The table below lists ionisation energy, electron affinity and band gap for 11 sheets that contain antimony. All values were calculated with r2SCAN+D4 in VASP. I took structures that had already been relaxed with PBE+D3(BJ).

```
crystal               form  ionisation energy (eV)  electron affinity (eV)  band gap (eV)
BiSbTeSe2     single layer                   5.765                    4.58           1.19
Bi2Sb4Te3Se6  single layer                   5.614                    4.57           1.04
Sb2S3             3 layers                   5.572                    5.03           0.54
Bi3SbTe6      single layer                   5.428                    4.22           1.21
BiSbTe3       single layer                   5.265                    4.17           1.09
Bi2Sb4Te6Se3  single layer                   5.204                    4.23           0.97
BiSb3Te3Se3   single layer                   5.180                    4.65           0.53
BiSb3Te6      single layer                   5.147                    4.11           1.04
Sb2Se3            3 layers                   5.141                    4.19           0.95
BiSb3Te4Se2   single layer                   5.107                    4.18           0.93
Sb2Te3        single layer                   4.946                    3.98           0.96
```

Crystals with a larger electron affinity mostly have a higher ionisation energy as well. It is a tendency, not a strict rule. Compare BiSb3Te3Se3 with Bi3SbTe6. BiSb3Te3Se3 has the larger electron affinity of the two, 4.65 eV against 4.22 eV. Its ionisation energy is still lower, 5.180 eV against 5.428 eV. Sb2S3 and BiSbTeSe2 form a further exception. Sb2S3 has 5.03 eV for its electron affinity and BiSbTeSe2 has 4.58 eV, so the electron affinity of Sb2S3 is larger. Even so, Sb2S3 has an ionisation energy of 5.572 eV, which is lower than the 5.765 eV of BiSbTeSe2.